Calculated electron affinity, minimum direct gap and mean nearest-neighbour distance of films with (111) faces

The table below lists the electron affinity, minimum direct gap and mean nearest-neighbour distance of 8 films with (111) faces, all calculated with LDA in Quantum ESPRESSO 7.5.

```
crystal        crystal structure                    film  electron affinity (eV)  minimum direct gap (eV)  mean nearest-neighbour distance (Å)
CaF2(111)               fluorite                   9.2 Å                    1.54                    7.078                               2.2943
PbF2(111)               fluorite                  17.0 Å                    2.62                    4.157                               2.4539
Cs2TeCl6(111)              Fm-3m                  11.6 Å                    3.84                    2.560                               2.7521
K2Se(111)           antifluorite                  12.9 Å                    1.57                    2.135                               3.2163
Ag6SeO2(111)                   –  8 Å, Se at the surface                    4.50                    1.092                               2.0928
Ag6SO2(111)                    –   8 Å, S at the surface                    4.60                    1.013                               2.0686
Ag2O(111)                      –   8 Å, O at the surface                    4.79                    0.658                               2.0205
Cu2O(111)                  Pn-3m                   9.7 Å                    4.50                    0.631                               1.8063
```

The mean nearest-neighbour distance ranges from 1.8063 Å for Cu2O(111) up to 3.2163 Å for K2Se(111). As a general trend, a crystal with a larger minimum direct gap tends to have a larger mean nearest-neighbour distance too. The trend does not hold for CaF2(111) and K2Se(111). Although the minimum direct gap of CaF2(111) is larger (7.078 eV against 2.135 eV), its mean nearest-neighbour distance of 2.2943 Å is smaller than the 3.2163 Å of K2Se(111).